# Computed shear modulus and Poisson's ratio for crystals of space group Pmmm

Here are the shear modulus and Poisson's ratio of 12 crystals of space group Pmmm, as obtained from PET-MAD-S 1.6 calculations with UPET.

| crystal | shear modulus (GPa) | Poisson's ratio |
|---|---|---|
| HfTiW2O8 | 93 | 0.3309 |
| Cs2Pb2Br3Cl3 | 9 | 0.3161 |
| Zr2Pb2N3F3 | 53 | 0.3136 |
| Ag3Pt | 31 | 0.3705 |
| TiVSi2 | 70 | 0.2958 |
| TaW2Mo | 98 | 0.2927 |
| Hg3SnTe2Se2 | 17 | 0.3534 |
| HfTa3C4 | 144 | 0.2576 |
| ScInN2 | 123 | 0.2434 |
| Ti2AlCu | 58 | 0.2853 |
| Ti3NbSi4 | 56 | 0.3208 |
| VPdPt | 90 | 0.3070 |

There is a tendency for the shear modulus to be lower where the Poisson's ratio is higher. HfTiW2O8 has a higher Poisson's ratio than Zr2Pb2N3F3 (0.3309 vs. 0.3136), yet the shear modulus of HfTiW2O8 is higher: 93 GPa vs. 53 GPa.

The comparison of Ag3Pt with Cs2Pb2Br3Cl3 likewise goes against the trend. The Poisson's ratio of Ag3Pt is higher (0.3705 vs. 0.3161), yet the shear modulus of Ag3Pt is higher (31 GPa vs. 9 GPa). The extremes of the shear modulus are HfTa3C4 at 144 GPa and Cs2Pb2Br3Cl3 at 9 GPa.